The table lists the density, mean nearest-neighbour distance and band gap of 13 crystals that contain oxygen, calculated with AM05 in Quantum ESPRESSO. The mean atomic mass column is derived from the formula, not computed.

```
crystal         structure  density (g/cm³)  mean nearest-neighbour distance (Å)  band gap (eV)  mean atomic mass (u)
YNbO4               P-4m2             5.99                                2.088            1.7                  41.0
CsNbO3               P4mm             5.06                                2.111            1.6                  54.8
PbO2                 Pa-3            10.18                                2.198            0.0                  79.7
Bi2SeO2            I4/mmm             9.59                                2.507            0.4                 105.8
KSrCO3F             P-6m2             3.00                                1.836            4.3                  29.4
Y2MgO4             I4/mmm             5.32                                2.025            3.1                  38.0
SnPbO3               P4mm             8.98                                2.139            1.1                  74.8
NbAlO4              P-4m2             5.18                                1.903            2.2                  30.6
ScInO3                R-3             5.29                                2.068            3.0                  41.6
BaMoO3   cubic perovskite             7.24                                2.172            0.0                  56.3
TeO2             P4_12_12             5.90                                1.913            2.8                  53.2
ReO3            ReO3 type             7.34                                1.878            0.0                  58.6
CaZn2O3             I-4m2             4.51                                2.029            1.5                  36.5
```

In most cases, a crystal with a higher mean atomic mass also has a larger mean nearest-neighbour distance. Compare ReO3 and YNbO4: the mean atomic mass of ReO3 is higher (58.6 u against 41.0 u), but its mean nearest-neighbour distance is smaller (1.878 Å against 2.088 Å). Bi2SeO2 tops the table in mean nearest-neighbour distance with 2.507 Å, while KSrCO3F is at the bottom with 1.836 Å.